# Calculated minimum direct gap, ionisation energy and electron affinity for films that contain germanium

The minimum direct gap, ionisation energy and electron affinity given below for 10 films that contain germanium come from calculations with PBE0@PBE in GPAW 26.7.0. Each structure was first relaxed with LDA, and these calculations started from the result.

| crystal | crystal structure | film | minimum direct gap (eV) | ionisation energy (eV) | electron affinity (eV) |
|---|---|---|---|---|---|
| Ge3Se2O4(101) | – | 7 Å, Se at the surface | 2.14 | 6.042 | 4.03 |
| Ge3N4(0001) | P6_3/m | 7.7 Å | 2.87 | 7.129 | 4.26 |
| GeO2(101) | – | 7 Å, O at the surface | 3.55 | 9.257 | 5.71 |
| Si2GeN4(010) | P2_1/m | 7.4 Å | 3.09 | 7.034 | 3.95 |
| Ge3S2O4(101) | – | 7 Å, S at the surface | 2.63 | 7.166 | 4.54 |
| HfGeO4(100) | Cmmm | 12.9 Å | 3.84 | 9.569 | 5.73 |
| GeSe2(010) | Fdd2 | 15.5 Å | 3.03 | 6.705 | 3.68 |
| ZnGeAs2(110) | I-42d | 7.9 Å | 2.21 | 5.620 | 4.03 |
| Si3Ge(11-20) | P3m1 | 9.6 Å, H-capped | 2.95 | 5.340 | 2.79 |
| SiGeO4(100) | Pmn2_1 | 4.1 Å | 2.91 | 8.892 | 5.99 |

Of all the crystals listed, HfGeO4(100) has the highest ionisation energy (9.569 eV) and Si3Ge(11-20) the lowest (5.340 eV). There is a general tendency for the electron affinity to be larger where the ionisation energy is higher. GeSe2(010) and ZnGeAs2(110) run against this tendency. Although the ionisation energy of GeSe2(010) is higher, 6.705 eV as against 5.620 eV, its electron affinity (3.68 eV) is smaller than that of ZnGeAs2(110) (4.03 eV).